Effective electron mass and minimum direct gap computed for a set of crystals of space group P3m1

This table holds the effective electron mass and minimum direct gap for 6 crystals of space group P3m1. None of it is measured: the numbers were computed with AM05, using VASP. Keep in mind that the geometries were taken from a PBE relaxation done beforehand. Unlike the other columns, the mean atomic mass is simply worked out from the formula.

\begin{tabular}{lrrr}
\hline
crystal & electron mass (mₑ) & minimum direct gap (eV) & mean atomic mass (u) \\
\hline
AlIn2N3 & 0.072 & 0.3 & 50 \\
Cd6SeS5 & 0.104 & 0.7 & 76 \\
Zn6SeS5 & 0.155 & 1.5 & 53 \\
Mg6SeS5 & 0.249 & 2.7 & 32 \\
YScInN3 & 0.468 & 2.0 & 48 \\
LiYTeSe & 0.542 & 1.8 & 76 \\
\hline
\end{tabular}

The largest effective electron mass belongs to LiYTeSe, with 0.542 mₑ, and the smallest effective electron mass to AlIn2N3, with 0.072 mₑ. The effective electron mass and the minimum direct gap mostly rise together here, with a few crystals out of step.

For LiYTeSe and Mg6SeS5 the rule breaks down. The effective electron mass is 0.542 mₑ for LiYTeSe and 0.249 mₑ for Mg6SeS5, while the minimum direct gap is 1.8 eV for LiYTeSe and 2.7 eV for Mg6SeS5, so the minimum direct gap of LiYTeSe is smaller. Averaged over the 3 crystals that contain sulfur, the effective electron mass is 0.169 mₑ, compared with 0.361 mₑ for the remaining ones.